We report the formation energy, volume per atom and density of 8 crystals of space group Imm2, calculated at the revPBE level with SIESTA 5.4.2. Unlike the other columns, the mean atomic mass follows from the composition.

\begin{tabular}{lrrrr}
\hline
crystal & mean atomic mass (u) & formation energy (eV/atom) & volume per atom (Å³) & density (g/cm³) \\
\hline
Zr3HfTiN5 & 57 & -1.8014 & 11.78 & 8.0 \\
TaNb3N4 & 64 & -1.2151 & 11.08 & 9.7 \\
Pb3TeSeS & 143 & -0.5539 & 31.90 & 7.5 \\
Sn3TeSeS & 99 & -0.3947 & 29.90 & 5.5 \\
Ta3WMoC5 & 88 & -0.3430 & 11.02 & 13.3 \\
TaNb3C4 & 63 & -0.2304 & 11.77 & 9.0 \\
Ge3TeSeS & 76 & -0.1993 & 25.49 & 5.0 \\
SiSn & 73 & 0.1691 & 28.53 & 4.3 \\
\hline
\end{tabular}

At the two ends of the volume per atom range sit Pb3TeSeS, with 31.90 Å³, and Ta3WMoC5, with 11.02 Å³. As a general tendency, the volume per atom is smaller in crystals whose density is higher. Pb3TeSeS and Ge3TeSeS go against this trend: Pb3TeSeS has the higher density of the two (7.5 g/cm³ against 5.0 g/cm³), yet its volume per atom is larger (31.90 Å³ against 25.49 Å³). The higher density of Pb3TeSeS compared with Ge3TeSeS follows from its mean atomic mass of 143 u against 76 u, which outweighs its larger volume per atom. Down a single group of the periodic table, the volume per atom climbs step by step: Ge3TeSeS 25.49 Å³, Sn3TeSeS 29.90 Å³, Pb3TeSeS 31.90 Å³. The 3 crystals that contain sulfur have a mean volume per atom of 29.10 Å³, compared with 14.84 Å³ for the rest.